Table of films that contain selenium with electron affinity and band gap

The table lists the electron affinity and band gap of 13 films that contain selenium. All values were calculated with PBE in Quantum ESPRESSO.

```json
[
  {"crystal": "La2Se2S(11-20)", "crystal structure": "P-6m2", "film": "7.0 Å", "electron affinity (eV)": 2.73, "band gap (eV)": 0.8},
  {"crystal": "Mg3Cd3Te2SeS3(10-10)", "crystal structure": "P31m", "film": "19.5 Å", "electron affinity (eV)": 4.36, "band gap (eV)": 1.5},
  {"crystal": "Bi2Se3(001)", "crystal structure": "Pnma", "film": "11.4 Å", "electron affinity (eV)": 4.23, "band gap (eV)": 1.3},
  {"crystal": "ZnHgSeS(11-20)", "crystal structure": "R3m", "film": "4.1 Å", "electron affinity (eV)": 4.10, "band gap (eV)": 1.7},
  {"crystal": "Zn3Se2S(10-10)", "crystal structure": "P6_3mc", "film": "10.3 Å", "electron affinity (eV)": 3.96, "band gap (eV)": 1.7},
  {"crystal": "Y2Se2S(11-20)", "crystal structure": "P-6m2", "film": "6.6 Å", "electron affinity (eV)": 3.39, "band gap (eV)": 0.3},
  {"crystal": "Zn3Cd2Te3Se2(11-20)", "crystal structure": "R3m", "film": "8.7 Å", "electron affinity (eV)": 3.96, "band gap (eV)": 1.5},
  {"crystal": "K6Au6Ge3Te4Se8(010)", "crystal structure": "–", "film": "10 Å, Te at the surface", "electron affinity (eV)": 3.72, "band gap (eV)": 1.3},
  {"crystal": "BiSb3Te4Se2(010)", "crystal structure": "Cm", "film": "4.2 Å", "electron affinity (eV)": 3.57, "band gap (eV)": 1.5},
  {"crystal": "ZnCd3Te2Se2(010)", "crystal structure": "Cm", "film": "6.6 Å", "electron affinity (eV)": 3.96, "band gap (eV)": 1.5},
  {"crystal": "Be3Se2O(11-20)", "crystal structure": "–", "film": "11 Å, O at the surface", "electron affinity (eV)": 2.01, "band gap (eV)": 3.2},
  {"crystal": "GaCuSe2(110)", "crystal structure": "I-42d", "film": "8.0 Å", "electron affinity (eV)": 4.15, "band gap (eV)": 1.0},
  {"crystal": "Pb5Se4S(100)", "crystal structure": "Immm", "film": "8.7 Å", "electron affinity (eV)": 3.64, "band gap (eV)": 1.1}
]
```

Sort the crystals by electron affinity. The band gap then follows no clear trend.